Bulk modulus, transverse speed of sound and shear modulus across a set of crystals that contain titanium

LAMMPS was used with rigid-ion Morse to calculate bulk modulus, transverse speed of sound and shear modulus. The calculations cover 14 crystals that contain titanium. The table below gives the results. The chemical formula alone gives the mean atomic mass. It is listed for reference, not as a calculated result.

| crystal | structure | bulk modulus (GPa) | transverse speed of sound (km/s) | shear modulus (GPa) | mean atomic mass (u) |
|---|---|---|---|---|---|
| TiSi3O8 | P2/m | 287 | 5.7 | 130.71 | 21.68 |
| Ti2Sn3O10 | P4_2/mnm | 219 | 4.5 | 122.67 | 40.79 |
| Zr4TiSn3O16 | Pmm2 | 240 | 4.4 | 114.68 | 42.70 |
| TiO2 | Pbcn | 221 | 5.1 | 111.75 | 26.62 |
| Ti2SiSnO8 | Pmmm | 242 | 4.7 | 110.56 | 30.88 |
| Sr2ZrTiO6 | Fm-3m | 173 | 4.2 | 91.77 | 41.03 |
| BaZrTi2O7 | Imma | 162 | 4.2 | 89.97 | 39.66 |
| BaSrTiSnO6 | P4_2/mmc | 160 | 3.8 | 89.13 | 48.75 |
| BaSrZrTiO6 | P4_2/mmc | 171 | 4.0 | 89.13 | 46.00 |
| Ba2TiSnO6 | Fm-3m | 159 | 3.6 | 88.36 | 53.72 |
| LiTiCrO4 | Imma | 144 | 4.5 | 77.12 | 24.40 |
| Zr3TiO8 | C222 | 195 | 3.9 | 69.75 | 37.46 |
| TiSiO4 | Pmc2_1 | 23 | 3.8 | 30.05 | 23.32 |
| Ti2GeSnO8 | P3 | 53 | 2.5 | 15.73 | 34.59 |

The shear modulus is highest for TiSi3O8 (130.71 GPa) and lowest for Ti2GeSnO8 (15.73 GPa). The shear modulus and the bulk modulus mostly rise together. Where the shear modulus is higher, the bulk modulus is usually higher too. Compare BaSrTiSnO6 with Zr3TiO8. The shear modulus is 89.13 GPa for BaSrTiSnO6 and 69.75 GPa for Zr3TiO8, so it is higher for BaSrTiSnO6. The bulk modulus is 160 GPa for BaSrTiSnO6 and 195 GPa for Zr3TiO8, which is lower for BaSrTiSnO6. The comparison of Ti2Sn3O10 with Ti2SiSnO8 gives another exception. Ti2Sn3O10 reaches the higher shear modulus of the two, with 122.67 GPa for Ti2Sn3O10 and 110.56 GPa for Ti2SiSnO8. For bulk modulus, the value of Ti2Sn3O10 is lower, with 219 GPa for Ti2Sn3O10 and 242 GPa for Ti2SiSnO8.